The table lists band gap, elastic constant C44 and Young's modulus for 7 crystals that contain lutetium. We compute every value with r2SCAN, running the unnamed code.

```
crystal     structure  band gap (eV)  C44 (GPa)  Young's modulus (GPa)
Lu5Y2GaN8      P4/mmm            0.5      139.5                    327
LuGaO3         P6_3cm            3.4      115.3                    226
LaLuAl2O6       P-3m1            3.9      125.7                    179
LuGaIn2O6       P-6m2            2.1       69.9                    160
Lu5Sn3       P6_3/mcm            0.0       48.6                    126
LuGa3      Cu3Au type            0.0       43.3                    112
Lu2Ga8Cu       P4/mmm            0.0       35.1                    100
```

Of all these crystals, Lu2Ga8Cu shows the lowest elastic constant C44 at 35.1 GPa, while Lu5Y2GaN8 reaches 139.5 GPa, the highest elastic constant C44 here. Young's modulus and elastic constant C44 tend to move together here: a higher Young's modulus usually comes with a higher elastic constant C44. Take LuGaO3 and LaLuAl2O6. The Young's modulus of LuGaO3 is higher, 226 GPa against 179 GPa, but its elastic constant C44, 115.3 GPa, is lower than that of LaLuAl2O6, 125.7 GPa. Among these crystals, 3 contain oxygen. Their elastic constant C44 averages 103.6 GPa, compared with 66.6 GPa for the others. These calculations do not tell us whether all of these crystals can be made, and some of them exist only on paper.